Calculations with MACE 0.3.16 at the MACE-MPA-0 level yielded the estimated Vickers hardness and longitudinal speed of sound reported below for 10 crystals that contain aluminium.

| crystal | structure | estimated Vickers hardness (GPa) | longitudinal speed of sound (km/s) |
|---|---|---|---|
| AlGa4Sb3As2 | Imm2 | 4 | 4.17 |
| Al2B3Sb5 | C2 | 5 | 4.81 |
| Al2Ga2InAs4P | Cm | 5 | 5.07 |
| GaAl3As4 | P-43m | 5 | 5.62 |
| AlGaIn2P4 | P-42m | 6 | 5.77 |
| Al2Ga4As3P3 | P1 | 6 | 5.72 |
| AlGaInP3 | Cm | 6 | 6.05 |
| Al4AsP3 | I-42m | 7 | 7.52 |
| AlGaInN3 | Cm | 13 | 7.00 |
| AlGaB4N6 | Pm | 23 | 10.81 |

The highest longitudinal speed of sound in the table is found for AlGaB4N6, at 10.81 km/s, and the lowest for AlGa4Sb3As2, at 4.17 km/s. Across the table, the estimated Vickers hardness generally follows the longitudinal speed of sound: where the longitudinal speed of sound is higher, the estimated Vickers hardness is usually higher too. Not all pairs follow the trend. For Al4AsP3, the longitudinal speed of sound is higher than for AlGaInN3 (7.52 km/s against 7.00 km/s), while the estimated Vickers hardness of Al4AsP3 (7 GPa) is lower than that of AlGaInN3 (13 GPa). Whether each of these crystals can actually be made cannot be decided from such calculations, and some are known only on paper.